This table brings together 10 crystals that contain hafnium and their density and volume per atom. The numbers come from PET-OMAD-S calculations run in UPET 0.3.1. The mean atomic mass is fixed by the formula, so it is not a calculated result like the rest.

```
crystal             mean atomic mass (u)  density (g/cm³)  volume per atom (Å³)
HfSiO4 (Pmma)                      45.10              3.3                 22.69
Li2HfV (Pmmm)                      60.83              6.0                 16.71
HfTiCN (R-3m)                      63.09              9.7                 10.75
Zr2Hf5C7 (C2/m)                    82.78             11.1                 12.38
Hf3Pt4 (I4/mmm)                   187.97             17.7                 17.61
HfTaC2 (R3m)                       95.87             10.9                 14.65
Hf2SiSnO8 (I-4m2)                  52.65              7.4                 11.84
HfTaAlC (P6_3mc)                   99.61             11.0                 15.08
HfTa2Nb2C5 (C2/m)                  78.63             11.7                 11.20
HfRu3 (Cu3Au type)                120.42             13.5                 14.82
```

The density ranges from 3.3 g/cm³ for HfSiO4 up to 17.7 g/cm³ for Hf3Pt4. On the whole, crystals with a higher density also have a higher mean atomic mass, though not every pair follows this.

HfTa2Nb2C5 goes against this: its density is higher than that of HfTaC2 (11.7 g/cm³ against 10.9 g/cm³), yet its mean atomic mass is lower (78.63 u against 95.87 u). Although the atoms of HfTaC2 are heavier than those of HfTa2Nb2C5, HfTaC2 is the less dense of the two. This is because each atom occupies more space, 14.65 Å³ compared with 11.20 Å³. Density is mean atomic mass over volume per atom, so the volume wins out here.